Crystals that contain copper compared by minimum direct gaps

Using MS2 as implemented in GPAW 26.7.0, we obtain the minimum direct gaps of 10 crystals that contain copper, shown in the table. We use crystal structures that were previously relaxed with PBEsol. The calculations do not produce the mean atomic mass, which follows from the chemical formula.

```json
[
  {"crystal": "Ta2CuAgO6", "structure": "R32", "minimum direct gap (eV)": 0.801, "mean atomic mass (u)": 63},
  {"crystal": "In2Cu2SeS3", "structure": "C2", "minimum direct gap (eV)": 0.162, "mean atomic mass (u)": 66},
  {"crystal": "Cu2O", "structure": "Pn-3m", "minimum direct gap (eV)": 0.721, "mean atomic mass (u)": 48},
  {"crystal": "AlGaCu2O4", "structure": "P-3m1", "minimum direct gap (eV)": 2.347, "mean atomic mass (u)": 36},
  {"crystal": "InCuO2", "structure": "P6_3/mmc", "minimum direct gap (eV)": 1.163, "mean atomic mass (u)": 53},
  {"crystal": "GaCuO2", "structure": "P6_3/mmc", "minimum direct gap (eV)": 2.059, "mean atomic mass (u)": 41},
  {"crystal": "NaLiCu2Se2", "structure": "P4mm", "minimum direct gap (eV)": 0.625, "mean atomic mass (u)": 52},
  {"crystal": "AlGaCu2S4", "structure": "I-4", "minimum direct gap (eV)": 1.565, "mean atomic mass (u)": 44},
  {"crystal": "CuScO2", "structure": "R-3m", "minimum direct gap (eV)": 2.213, "mean atomic mass (u)": 35},
  {"crystal": "AlCuO2", "structure": "P6_3/mmc", "minimum direct gap (eV)": 2.385, "mean atomic mass (u)": 31}
]
```

AlCuO2 has the largest minimum direct gap in the table (2.385 eV), and In2Cu2SeS3 has the smallest minimum direct gap (0.162 eV). A larger minimum direct gap largely goes together with a lower mean atomic mass, though not for every pair of crystals. Compared with NaLiCu2Se2, Ta2CuAgO6 has a larger minimum direct gap (0.801 eV against 0.625 eV) but a higher mean atomic mass (63 u against 52 u), contrary to the trend. The comparison of InCuO2 with Cu2O yields another exception. Here InCuO2 shows the larger minimum direct gap, 1.163 eV against 0.721 eV, and nonetheless its mean atomic mass is higher, 53 u against 48 u. Separating the 3 crystals that contain aluminium from the rest gives mean values of minimum direct gap of 2.099 eV and 1.106 eV, respectively.